# Minimum direct gaps of crystals of three elements

The table lists the minimum direct gaps of 10 crystals of three elements, calculated with HSE06 in the unnamed plane-wave code. All crystal structures had previously been relaxed using rVV10. The mean atomic mass is fixed by the formula of each crystal.

```
crystal	structure	mean atomic mass (u)	minimum direct gap (eV)
W4Te7Se	P3m1	142	0.8
ZnPbO2	Pmma	76	2.1
CdSn5S6	Cmm2	75	0.8
SiPbP2	R3m	74	1.3
MgGe2Br6	P-3m1	72	3.1
ZnSnO2	Pmma	54	0.7
MgCdS2	P-6m2	50	2.1
ZnGeO2	Pmma	43	1.0
AlBP2	P-6m2	25	1.6
ScB2N3	Amm2	18	1.9
```

The table shows no clear relation between the minimum direct gap and the mean atomic mass. In the series ZnGeO2 1.0 eV, ZnSnO2 0.7 eV, ZnPbO2 2.1 eV, the minimum direct gap does not change in one direction down the group.